## Crystals of space group Pm: bulk modulus and shear modulus

For 12 crystals of space group Pm the calculated bulk modulus and shear modulus are given below. The calculations used PET-OMAD-S and were run in UPET 0.3.1. The mean atomic masses were worked out from the formulas alone.

```
crystal       bulk modulus (GPa)  mean atomic mass (u)  shear modulus (GPa)
Nb2PtIrMo4                248.66                   120                   90
WSiC2                     226.90                    59                   86
TiPdPt2Si3Ge              155.61                    88                   53
Zr3HfSi4                  136.99                    71                   90
Zr2HfTiSi3Ge              135.78                    71                   86
Ti3VSi3Ge                 130.87                    44                   51
Sc2V2AlGaAs2              114.69                    55                   60
Ti4Ge3C                   107.35                    53                   38
Ga3In2Sb3N8               100.49                    57                   29
Al4Ga4SbAs7                63.05                    65                   36
Ga5InSb2As4                54.37                    84                   30
BaSr3Br2N2                 44.14                    74                   26
```

Crystals with a higher bulk modulus tend to have a higher shear modulus as well, though not in every case. For WSiC2 and Zr3HfSi4 the order is different: WSiC2 has the higher bulk modulus (226.90 GPa versus 136.99 GPa), while its shear modulus (86 GPa) is lower than that of Zr3HfSi4 (90 GPa). TiPdPt2Si3Ge and Zr2HfTiSi3Ge form another exception: TiPdPt2Si3Ge has the higher bulk modulus (155.61 GPa against 135.78 GPa), yet its shear modulus, 53 GPa, is lower than the 86 GPa of Zr2HfTiSi3Ge. Taking the 3 crystals that contain antimony separately, their mean bulk modulus comes to 72.64 GPa, while the others average 144.55 GPa. Nb2PtIrMo4 has the highest bulk modulus here, at 248.66 GPa, and BaSr3Br2N2 the lowest, at 44.14 GPa.